## Calculated density of states near the Fermi level, work function and surface energy for films that contain tantalum

The table lists density of states near the Fermi level, work function and surface energy for 11 films that contain tantalum. All values were calculated at the PBEsol level with GPAW 26.7.0.

```
crystal,crystal structure,film,DOS within 0.2 eV of the Fermi level (states/eV per atom),work function (eV),surface energy (J/m²)
TaW6(10-10),R-3,3.4 Å,1.18,4.70,3.69
TaMo(100),Cmmm,9.6 Å,1.24,3.98,3.56
TaNbCN(11-20),R3m,4.7 Å,0.61,4.18,3.14
HfTaN2(11-20),P-6m2,4.5 Å,0.71,4.01,2.74
Ta2Nb2Mo2C3(001),C2/m,7.0 Å,0.82,4.65,2.57
TaWMo2Si8(010),Cmm2,3.9 Å,1.12,4.47,2.52
TaNb(010),Cmmm,4.6 Å,1.34,4.60,2.48
Ta2WSi6(001),C222,13.0 Å,0.60,4.07,2.47
TaN(10-10),NiAs type,12.5 Å,0.29,4.49,2.44
TaWN2(11-20),P-6m2,8.7 Å,0.34,4.50,2.43
HfTa2Ge6(001),C222,20.5 Å,0.48,4.32,2.16
```

A higher surface energy mostly goes with a higher density of states near the Fermi level. TaNbCN(11-20) and TaNb(010) do not follow this tendency. The surface energy of TaNbCN(11-20) is higher (3.14 J/m² vs. 2.48 J/m²), yet its density of states near the Fermi level is lower than that of TaNb(010) (0.61 states/eV per atom vs. 1.34 states/eV per atom). A further exception is HfTaN2(11-20), which has the higher surface energy (2.74 J/m² against 2.52 J/m² for TaWMo2Si8(010)), yet its density of states near the Fermi level is lower than that of TaWMo2Si8(010) (0.71 states/eV per atom against 1.12 states/eV per atom). Among the crystals listed, surface energy is highest for TaW6(10-10) and lowest for HfTa2Ge6(001), with 3.69 J/m² and 2.16 J/m² respectively. Surface energy is almost equal for TaNb(010) (2.48 J/m²) and TaN(10-10) (2.44 J/m²), whereas density of states near the Fermi level is 1.34 states/eV per atom and 0.29 states/eV per atom respectively.